This table holds calculated mean nearest-neighbour distance and ionisation energy for 10 films with (110) faces that contain oxygen. The calculations were done in the unnamed code at the r2SCAN level.

```
crystal	crystal structure	film	mean nearest-neighbour distance (Å)	ionisation energy (eV)
K2O(110)	antifluorite	9.0 Å	2.6471	2.47
Ba4P2O(110)	Cmce	9.7 Å	2.7919	2.52
MgZnO2(110)	P4/mmm	17.0 Å	2.1116	4.62
WSiO4(110)	I4_1md	8.7 Å	1.7322	4.91
Mg5Ni2O7(110)	–	10 Å, Ni at the surface	2.0375	5.42
Ti3Pb2O8(110)	C2/m	10.6 Å	1.9381	5.71
Mn2As2O7(110)	C2/m	5.2 Å	1.7557	6.36
Si2N2O(110)	Cmc2_1	9.4 Å	1.6460	6.90
ThSiO4(110)	I4_1/amd	7.6 Å	1.7540	7.24
HfSiO4(110)	I4_1/amd	7.0 Å	1.7151	8.18
```

In most cases, the crystals with a higher ionisation energy are those with a smaller mean nearest-neighbour distance. The tendency does not hold for Ti3Pb2O8(110) and WSiO4(110). With 5.71 eV against 4.91 eV, Ti3Pb2O8(110) has the higher ionisation energy, but with 1.9381 Å against 1.7322 Å, its mean nearest-neighbour distance is larger. The mean nearest-neighbour distance ranges from 1.6460 Å for Si2N2O(110) to 2.7919 Å for Ba4P2O(110).